Here we compare 9 crystals that contain oxygen. We calculate their minimum direct gaps with HSE06, using the unnamed plane-wave code. The structures come from an earlier relaxation with r2SCAN. The mean atomic mass does not come from the calculations. It follows from the formula.

| crystal | structure | minimum direct gap (eV) | mean atomic mass (u) |
|---|---|---|---|
| CO2 | P4_12_12 | 9.143 | 14.7 |
| MgO | rock salt | 6.541 | 20.2 |
| Al2O3 | Cmc2_1 | 6.059 | 20.4 |
| Ba2ZrHfO6 | P4/mmm | 5.040 | 64.0 |
| Ga2O3 | C2/m | 4.198 | 37.5 |
| ZrAl2PbO6 | R32 | 3.859 | 44.8 |
| Ba2HfTiO6 | P4/mmm | 3.409 | 59.7 |
| TiO2 | rutile | 3.383 | 26.6 |
| La2ZrPbO6 | R32 | 2.761 | 67.2 |

On the whole, the crystals with the larger minimum direct gap have the lower mean atomic mass. Ba2ZrHfO6 and TiO2 break the tendency. The minimum direct gap is larger for Ba2ZrHfO6 (5.040 eV, against 3.383 eV), while the mean atomic mass is higher for Ba2ZrHfO6 (64.0 u, against 26.6 u). Of all entries, CO2 shows the largest minimum direct gap (9.143 eV), while La2ZrPbO6 shows the smallest minimum direct gap (2.761 eV). For Ba2HfTiO6 and TiO2, the minimum direct gap is almost equal at 3.409 eV and 3.383 eV, whereas the mean atomic mass comes to 59.7 u and 26.6 u.